### Comparing crystals of space group P3m1 by volume per atom and formation energy

For 18 crystals of space group P3m1, the table gives the volume per atom and formation energy as calculated with PBEsol. The calculations were run in VASP. The mean atomic mass follows from the formula of each crystal, so it is known before any calculation is run.

```
crystal,volume per atom (Å³),mean atomic mass (u),formation energy (eV/atom)
GeSnPb7C7,19.5,108,1.2843
In5Cu6Ag,17.3,89,0.2039
NiCuSn,16.3,80,0.1105
Co7Pd2Sn3,13.4,82,0.0046
Ag2PdSn,17.9,110,-0.0527
Cu3TeSe2,20.3,79,-0.0739
HgPb3Te3S,36.9,155,-0.1708
Hg3SeS2,26.7,124,-0.1759
Al2Co2Cu,12.8,47,-0.1796
Li2CuN,10.7,23,-0.2169
Fe6Si3Ge2Sn,13.5,57,-0.2806
Al2Ga3InAs6,23.7,69,-0.3162
GePb2S3,23.3,97,-0.4328
Ni5Pd3Si2Ge2,12.4,68,-0.4410
Cd4HgSe5,28.4,105,-0.4836
AlAgSe2,20.9,73,-0.5277
CaZnHgS3,24.7,67,-0.8800
TiNb4VN6,10.0,46,-1.3243
```

In this table, a larger volume per atom mostly goes along with a higher mean atomic mass. One exception is CaZnHgS3 compared with In5Cu6Ag: its volume per atom is larger, 24.7 Å³ against 17.3 Å³, but its mean atomic mass of 67 u is lower than the 89 u of In5Cu6Ag. Looking at the volume per atom column, HgPb3Te3S comes out on top with 36.9 Å³ and TiNb4VN6 at the bottom with 10.0 Å³.

It should be kept in mind that some of these crystals exist only on paper, and calculations of this kind cannot show whether all of them can be made.